### Table of longitudinal speed of sound and elastic constant C13 for crystals of space group P-6m2

I calculated the longitudinal speed of sound and elastic constant C13 of 17 crystals of space group P-6m2 with PBE, using VASP, and the values are collected in the table below.

| crystal | longitudinal speed of sound (km/s) | C13 (GPa) |
|---|---|---|
| Y2Te2Se | 3.6 | 10.51 |
| ScAlIn2O6 | 6.9 | 104.56 |
| CuRu3 | 6.1 | 135.36 |
| TaNbP2 | 6.4 | 149.31 |
| MgPb3 | 2.3 | 29.79 |
| ScAlBi2O6 | 5.4 | 118.86 |
| HfTiN2 | 6.8 | 112.14 |
| RhRu3 | 6.5 | 163.60 |
| HfNbC2 | 6.7 | 179.89 |
| InAg3 | 3.2 | 57.16 |
| LuGaIn2O6 | 5.6 | 95.11 |
| Ni2SbAs | 4.7 | 90.47 |
| Nb2MoCN2 | 8.3 | 148.35 |
| Y2Te2S | 3.9 | 12.24 |
| Y2Te2O | 4.0 | 18.92 |
| HfNbN2 | 6.7 | 145.60 |
| Cs3Br2Cl | 2.2 | 6.85 |

I see a general trend: a higher elastic constant C13 usually comes with a higher longitudinal speed of sound. Compare TaNbP2 with ScAlIn2O6. The elastic constant C13 of TaNbP2 is 149.31 GPa, that of ScAlIn2O6 104.56 GPa, but the longitudinal speed of sound of TaNbP2, 6.4 km/s, is lower than that of ScAlIn2O6, 6.9 km/s. If I take only the 3 crystals that contain nitrogen, the longitudinal speed of sound averages 7.3 km/s. The others average 4.8 km/s.